## Maximum zone-centre phonon frequency without LO shift and minimum direct gap of crystals of three elements

Here we list maximum zone-centre phonon frequency without LO shift and minimum direct gap for 10 crystals of three elements. The calculations used PBE and were run in the unnamed code. The mean atomic mass is not a calculated result. It follows from the formula.

```
crystal	max. phonon at Γ, no LO shift (cm⁻¹)	minimum direct gap (eV)	mean atomic mass (u)
Pb4SeS3 (R-3m)	222	0.47	125.5
Ga5AsP4 (R3m)	368	1.10	54.7
NaNbS3 (R3c)	447	1.05	42.4
YScO3 (R-3c)	670	3.81	36.4
AlGaO3 (Cm)	759	3.10	28.9
HfSiO4 (C2/m)	815	4.29	45.1
SiPN3 (Amm2)	1104	1.55	20.2
InBN2 (P3m1)	1182	0.34	38.4
AsPO5 (Cc)	1307	2.89	26.6
NiCO3 (R-3c)	1385	1.69	23.7
```

In most cases, the maximum zone-centre phonon frequency without LO shift is lower where the mean atomic mass is higher. This is a tendency, not a rule. Compare HfSiO4 and YScO3. HfSiO4 has the higher mean atomic mass, 45.1 u against 36.4 u. But its maximum zone-centre phonon frequency without LO shift is higher, 815 cm⁻¹ against 670 cm⁻¹.